**Electron affinity, band gap and ionisation energy of films with (110) faces**

This table gives 13 films with (110) faces and their electron affinity, band gap and ionisation energy. All values come from PBE calculations run in GPAW. The crystal structures had been relaxed with LDA before these calculations.

\begin{tabular}{lrrrrr}
\hline
crystal & crystal structure & film & electron affinity (eV) & band gap (eV) & ionisation energy (eV) \\
\hline
ZnSnP2(110) & I-42d & 7.9 Å & 4.4 & 0.672 & 5.1 \\
CsCl(110) & CsCl type & 11.2 Å & 0.9 & 4.535 & 5.4 \\
ScAlN2(110) & P4/mmm & 8.5 Å & 2.2 & 1.332 & 3.5 \\
CdO(110) & zinc blende & 7.1 Å & 5.1 & 0.601 & 5.7 \\
CsRb2Cl3(110) & – & 8 Å, Rb at the surface & 1.3 & 4.298 & 5.6 \\
MgO(110) & zinc blende & 9.6 Å & 2.5 & 3.033 & 5.5 \\
SiO2(110) & rutile & 5.9 Å & 3.8 & 4.260 & 8.1 \\
CaF2(110) & fluorite & 9.4 Å & 0.8 & 5.742 & 6.6 \\
Sn(110) & diamond & 11.8 Å, H-capped & 4.0 & 0.475 & 4.4 \\
ZnSnSb2(110) & I-42d & 4.4 Å & 4.2 & 0.482 & 4.7 \\
GaPO4(110) & C222\_1 & 9.7 Å & 3.8 & 4.091 & 7.9 \\
In3AsP2(110) & – & 12 Å, As at the surface & 3.8 & 1.063 & 4.9 \\
ZrSnS4(110) & Imma & 10.2 Å & 4.9 & 1.213 & 6.2 \\
\hline
\end{tabular}

The table shows a tendency. The larger the electron affinity, the smaller the band gap, in most cases. SiO2(110) goes against this tendency when set beside ScAlN2(110). Its electron affinity is larger (3.8 eV against 2.2 eV). Its band gap is larger (4.260 eV against 1.332 eV).

The smallest band gap is found for Sn(110), with 0.475 eV. The largest is found for CaF2(110), with 5.742 eV. The table holds 4 crystals that contain tin. The mean band gap is 0.711 eV for these and 3.217 eV for the rest.